This table collects calculated maximum atomic spin moment and maximum gap near the Fermi level for 9 point defects in crystals that contain lanthanum, obtained with r2SCAN in the unnamed plane-wave code. Before these calculations, the structures were relaxed with PBEsol.

| crystal | crystal structure | defect | max. spin moment of an atom (μB) | max. gap near the Fermi level (eV) |
|---|---|---|---|---|
| LaAlO3 | R-3c | Al vacancy, cell of 39 atoms | 0.223 | 4.452 |
| LaScO3 | Pnma | Sc vacancy, cell of 39 atoms | 0.309 | 4.348 |
| Ba2LaTaO6 | C2/m | Ag-doped, cell of 40 atoms | 0.292 | 3.456 |
| CsLaS2 | R-3m | Cs vacancy, +2% biaxial strain in the (0001) plane, cell of 27 atoms | 0.086 | 2.992 |
| La5YO9 | Cm | N-doped, cell of 30 atoms | 0.680 | 2.471 |
| La2Ti2O7 | Cmc2_1 | 7.14% N | 0.586 | 1.116 |
| La2ReO5 | P4/n | Li interstitial, cell of 33 atoms | 0.402 | 0.796 |
| LaFeBi2O6 | R3 | O vacancy (4-fold site), cell of 29 atoms | 3.604 | 0.635 |
| Sr2LaRuO6 | R-3 | Sr vacancy, cell of 29 atoms | 1.461 | 0.590 |

The O vacancy in LaFeBi2O6 has the largest maximum atomic spin moment in the set, 3.604 μB, while the Cs vacancy in CsLaS2 has the smallest maximum atomic spin moment, 0.086 μB. A larger maximum gap near the Fermi level mostly goes with a smaller maximum atomic spin moment in this table. The tendency does not hold for the Sc vacancy in LaScO3 and the Cs vacancy in CsLaS2. Although the Sc vacancy in LaScO3 has a larger maximum gap near the Fermi level, 4.348 eV against 2.992 eV, its maximum atomic spin moment of 0.309 μB is larger than the 0.086 μB of the Cs vacancy in CsLaS2.